The table lists the volume per atom, Debye temperature, elastic constant C33 and elastic constant C12 of 10 crystals of space group I-4m2. All values were calculated with PBEsol in ABINIT.

| crystal | volume per atom (Å³) | elastic Debye temperature (K) | C33 (GPa) | C12 (GPa) |
|---|---|---|---|---|
| Ga2InN3 | 12.67 | 508.6 | 238.0 | 62 |
| Be2CdS3 | 17.21 | 424.0 | 137.2 | 34 |
| AlGa2AsP2 | 21.05 | 411.6 | 121.9 | 30 |
| In2BP3 | 20.08 | 363.7 | 153.9 | 40 |
| AlGa2SbP2 | 22.79 | 362.7 | 106.5 | 28 |
| Zn2CdS3 | 20.91 | 298.1 | 97.7 | 37 |
| MgZn2Se2S | 22.43 | 278.1 | 86.4 | 30 |
| Zn2CdSe2S | 23.01 | 253.2 | 86.6 | 33 |
| Zn2HgSe2S | 23.22 | 228.6 | 82.4 | 29 |
| Zn2HgTe3 | 30.01 | 186.4 | 64.3 | 24 |

Where the Debye temperature is higher, the volume per atom is usually smaller. AlGa2AsP2 and In2BP3 go against this tendency. The Debye temperature of AlGa2AsP2 is higher, at 411.6 K against 363.7 K. Yet its volume per atom is larger, at 21.05 Å³ against 20.08 Å³.